The maximum zone-centre phonon frequency without LO shift, minimum optical phonon frequency and density of crystals of two elements

Calculations with PBE in CP2K give the maximum zone-centre phonon frequency without LO shift, minimum optical phonon frequency and density of 11 crystals of two elements, collected in the table.

```
crystal	structure	max. phonon at Γ, no LO shift (cm⁻¹)	min. optical phonon at Γ (cm⁻¹)	density (g/cm³)
FeS2	Pa-3	426.76	213	5.03
Ir2P	antifluorite	323.36	178	15.90
Al2Co	CdI2 type	341.89	172	4.61
GeO2	Pa-3	651.26	169	6.29
W2Mo	CdI2 type	225.89	158	16.10
BiP	R3m	216.10	145	7.56
Si3C	P3m1	700.34	138	2.70
SnC	wurtzite	601.64	100	6.48
Si3Ge	P3m1	484.09	88	3.07
Ni2Ge3	P-3m1	192.81	77	7.18
TiO2	Pa-3	649.15	-261	4.52
```

Crystals with a higher maximum zone-centre phonon frequency without LO shift tend to have a lower density. Compared with Si3Ge, GeO2 has a higher maximum zone-centre phonon frequency without LO shift, 651.26 cm⁻¹ against 484.09 cm⁻¹, and nevertheless a higher density, 6.29 g/cm³ against 3.07 g/cm³. In the table of phonon frequencies, a negative value represents an imaginary frequency. Such a mode shows that the structure is unstable in the given form.